Listed below are 9 crystals that contain osmium with their maximum zone-centre phonon frequency without LO shift, minimum direct gap and mean nearest-neighbour distance, as obtained from PBEsol calculations in the unnamed code.

```
crystal,"max. phonon at Γ, no LO shift (cm⁻¹)",minimum direct gap (eV),mean nearest-neighbour distance (Å)
OsP2 (Pnnm),537.08,1.1,2.27
Ru3OsAs8 (C2/m),310.18,0.7,2.44
OsSb2 (Pnnm),232.75,0.8,2.62
OsSi (P2_13),474.59,0.6,2.38
OsTeSe (Pmn2_1),266.86,1.0,2.51
Al2Os (I4/mmm),465.43,1.2,2.60
OsAs2 (Pnnm),322.29,0.9,2.44
OsGe (P2_13),310.09,0.4,2.44
Ga3Os (P4_2/mnm),307.42,0.9,2.45
```

The largest mean nearest-neighbour distance in the table is found for OsSb2 (2.62 Å), the smallest for OsP2 (2.27 Å). For most crystals in the table, a larger mean nearest-neighbour distance is accompanied by a lower maximum zone-centre phonon frequency without LO shift. An exception to this tendency is Al2Os: its mean nearest-neighbour distance is larger than that of OsGe (2.60 Å against 2.44 Å), yet its maximum zone-centre phonon frequency without LO shift is higher (465.43 cm⁻¹ against 310.09 cm⁻¹). A steady rise of the mean nearest-neighbour distance is found along the series OsP2 2.27 Å, OsAs2 2.44 Å, OsSb2 2.62 Å, in which a single element is replaced by the next one down its group.